The table below gives the volume per atom, band gap and effective electron mass of 14 crystals of four elements, calculated with r2SCAN in VASP 6.6.1.

```
crystal	volume per atom (Å³)	band gap (eV)	electron mass (mₑ)
MgAlInO4 (Imma)	11.1	3.38	0.324
Sc2AlIn2N5 (C2/m)	11.4	1.96	0.549
NaTi2BiO6 (R3)	11.7	3.03	1.463
ScTa2InO8 (P2)	11.9	4.18	1.387
Y3Sc2BN6 (P2/m)	12.7	0.71	0.304
Ca2ZrHfO6 (R3m)	13.9	4.45	0.572
Ba2LaSbO6 (C2/m)	16.1	4.73	0.629
K3SeO4F (I4/mcm)	16.8	4.84	0.673
LaZnPO (P4/nmm)	18.1	0.92	0.259
Zn2BeSeS2 (I-4m2)	18.7	2.97	0.214
Rb2Li2SeS (P4mm)	25.0	3.19	0.320
AlIn3Sb2P2 (Cmm2)	28.7	0.44	0.068
ZnCd6Te6Se (Cm)	33.3	1.11	0.092
Cs2NaBiI6 (Fm-3m)	47.2	2.55	0.346
```

There is a general tendency for the band gap to be larger where the effective electron mass is larger, although the pattern is not strict. NaTi2BiO6 and Ca2ZrHfO6 illustrate an exception: the effective electron mass of NaTi2BiO6 (1.463 mₑ) is larger than that of Ca2ZrHfO6 (0.572 mₑ), but the band gap of NaTi2BiO6 (3.03 eV) is smaller than that of Ca2ZrHfO6 (4.45 eV). Of the crystals listed, NaTi2BiO6 has the largest effective electron mass, at 1.463 mₑ, and AlIn3Sb2P2 the smallest effective electron mass, at 0.068 mₑ. Among the crystals that contain oxygen, 7 in all, the mean effective electron mass comes to 0.758 mₑ, whereas the other entries give a mean of 0.270 mₑ.